## Calculated formation energy and lattice parameter a of crystals of space group P4/mmm that contain fluorine

For 13 crystals of space group P4/mmm that contain fluorine, formation energy and lattice parameter a were computed at the SevenNet-0 level using SevenNet and are summarized in the table.

```
crystal,formation energy (eV/atom),a (Å)
SbHF2,-1.3874,4.4425
InHF2,-1.4789,4.2841
ScHF2,-2.6825,4.0333
ScH2F,-1.4020,3.9968
GaHF2,-1.5508,3.9125
TaO2F,-2.9173,3.8906
TlH2F,-0.2243,3.8603
Na2ClF,-2.1790,3.7694
InH2F,-0.5755,3.7523
KLiF2,-2.5553,3.5378
AlH2F,-1.0443,3.4741
GaH2F,-0.6522,3.3905
Li2ClF,-2.2499,3.3796
```

Among the listed crystals, lattice parameter a is largest for SbHF2 (4.4425 Å) and smallest for Li2ClF (3.3796 Å). No correlation between lattice parameter a and formation energy can be identified from these values. Moving down the group, the lattice parameter a varies non-monotonically (AlH2F 3.4741 Å, GaH2F 3.3905 Å, InH2F 3.7523 Å, TlH2F 3.8603 Å). Despite similar lattice parameter a (3.7694 Å for Na2ClF, 3.7523 Å for InH2F), the formation energy differs markedly: -2.1790 eV/atom against -0.5755 eV/atom.